### Crystals with the zinc-blende structure: mean nearest-neighbour distance and transverse speed of sound

Below are mean nearest-neighbour distance and transverse speed of sound for 10 crystals with the zinc-blende structure. The values were computed with r2SCAN+rVV10, using VASP 6.6.1.

```
crystal  mean nearest-neighbour distance (Å)  transverse speed of sound (km/s)
BN                                    1.5634                              10.7
ScN                                   2.1108                               3.7
GaSb                                  2.6456                               2.4
SnC                                   2.1824                               3.7
BP                                    1.9602                               7.7
InP                                   2.5482                               2.7
InBi                                  2.9139                               1.5
InSb                                  2.8262                               2.0
YN                                    2.2767                               2.6
AlSb                                  2.6705                               2.8
```

InBi has the largest mean nearest-neighbour distance in the table (2.9139 Å), BN the smallest (1.5634 Å). As a tendency, transverse speed of sound is lower in crystals whose mean nearest-neighbour distance is larger. AlSb and YN depart from this. The mean nearest-neighbour distance of AlSb is larger (2.6705 Å against 2.2767 Å), but its transverse speed of sound is higher (2.8 km/s against 2.6 km/s). Down one group, with the other element fixed, the mean nearest-neighbour distance does not change in one direction: AlSb 2.6705 Å, GaSb 2.6456 Å, InSb 2.8262 Å.